## Crystals that contain cadmium, calculated band gaps

The table lists band gaps for 6 crystals that contain cadmium, calculated with SCAN in VASP. Structural relaxation preceded these calculations and was done with HSE06. The mean atomic mass is derived from the formula rather than computed.

```
crystal       structure  mean atomic mass (u)  band gap (eV)
CdSnPb2Se4          R3m                 120.2            0.5
MgCdSe2              Cm                  73.7            2.0
Sc2CdO4             R3m                  38.0            2.6
Mg2CdSeS2        Cmc2_1                  50.7            2.9
ZrCdO3              R-3                  50.3            3.7
CdSe        zinc blende                  95.7            0.9
```

The band gap ranges from 0.5 eV for CdSnPb2Se4 to 3.7 eV for ZrCdO3. Where the band gap is larger, the mean atomic mass is mostly lower. The trend does not hold for Mg2CdSeS2 and Sc2CdO4. With 2.9 eV against 2.6 eV, the band gap of Mg2CdSeS2 is larger, while its mean atomic mass, 50.7 u against 38.0 u, is higher.